Using PBEsol as implemented in the unnamed plane-wave code, we computed the outward shift of the neighbours, defect formation energy and gap between filled and empty levels of 8 fluorine vacancies in crystals that contain fluorine. The table below summarizes these values.

```
crystal   crystal structure                                     defect  mean outward shift of neighbours (Å)  defect formation energy (eV)  gap between filled and empty levels (eV)
RbBF4                  Cmcm  F vacancy (site 2 of 2), cell of 35 atoms                                 -0.07                          6.51                                     1.510
PH4F                 P6_3mc                F vacancy, cell of 35 atoms                                 -0.69                          5.46                                     1.089
MgZn3F8                Immm  F vacancy (site 2 of 3), cell of 35 atoms                                 -0.03                          5.35                                     0.000
CrF3                   R-3c                F vacancy, cell of 31 atoms                                  0.00                          4.72                                     0.132
CsAs4F13                I-4  F vacancy (site 2 of 4), cell of 35 atoms                                 -0.19                          4.29                                     1.295
CuSnF6                  P-1  F vacancy (site 3 of 3), cell of 31 atoms                                  0.05                          3.10                                     0.000
LiF               rock salt                F vacancy, cell of 53 atoms                                  0.04                          1.09                                     1.529
CaF2                   Pnma  F vacancy (3-fold site), cell of 23 atoms                                  0.04                          0.67                                     0.851
```

- In general, the defect formation energy is lower where the outward shift of the neighbours is larger, although the trend is not strict.
- An exception is the F vacancy in MgZn3F8: its outward shift of the neighbours is larger than that of the F vacancy in CsAs4F13 (-0.03 Å against -0.19 Å), yet its defect formation energy is higher (5.35 eV against 4.29 eV).
- Among these crystals, the F vacancy in CuSnF6 has the largest outward shift of the neighbours at 0.05 Å, while the F vacancy in PH4F has the smallest at -0.69 Å.

Energies of the neutral defects are given relative to the pure elements, with which atoms are exchanged.